For 11 point defects in crystals that contain tin, the defect formation energy, density of states near the Fermi level and maximum shift of a host atom were calculated with PBE. The calculations were run in the unnamed code, and the results are collected in the table.

| crystal | crystal structure | defect | defect formation energy (eV) | DOS within 0.4 eV of the Fermi level (states/eV per atom) | max. shift of a host atom (Å) |
|---|---|---|---|---|---|
| Si5Ge2SnC4 | P3m1 | Si-on-Ge antisite (3-fold site), cell of 48 atoms | -0.31 | 0.1 | 0.05 |
| SiGe4SnPb2 | Amm2 | Sn-on-Pb antisite, cell of 32 atoms | -0.48 | 0.2 | 0.07 |
| Si2GeSnC2 | P3m1 | Ge-on-Si antisite (next to 4 C), cell of 24 atoms | 0.60 | 0.1 | 0.11 |
| Cd2SnSe3 | P-3m1 | Cd vacancy, cell of 23 atoms | 1.05 | 0.2 | 0.18 |
| Si5Ge3Sn6 | Cm | Sn-on-Si antisite (next to 2 Si and 2 Sn), cell of 28 atoms | 0.15 | 0.1 | 0.20 |
| GeSn | Fmmm | Sn vacancy, +3% biaxial strain in the (001) plane, cell of 35 atoms | 0.83 | 0.5 | 0.36 |
| Si3Ge3Sn2C2 | P1 | C vacancy (next to 1 Si), cell of 29 atoms | -0.69 | 0.2 | 0.45 |
| Sn | diamond | Sn vacancy, cell of 31 atoms | 1.93 | 0.4 | 0.59 |
| SiGe2Sn | Pm | Sn vacancy (site 1 of 3), cell of 23 atoms | 1.99 | 0.3 | 0.68 |
| SnP3 | R-3m | P interstitial, cell of 33 atoms | 1.85 | 0.3 | 0.69 |
| Si4Ge3Sn | P3m1 | Ge interstitial, cell of 33 atoms | 1.97 | 0.2 | 1.80 |

In general, the defect formation energy is higher where the maximum shift of a host atom is larger. This does not hold for every pair. The C vacancy in Si3Ge3Sn2C2 has a larger maximum shift of a host atom than the Ge-on-Si antisite in Si2GeSnC2 (0.45 Å against 0.11 Å), but a lower defect formation energy (-0.69 eV against 0.60 eV). A mean defect formation energy of -0.13 eV is found for the 3 crystals that contain carbon, compared with 1.16 eV for the rest.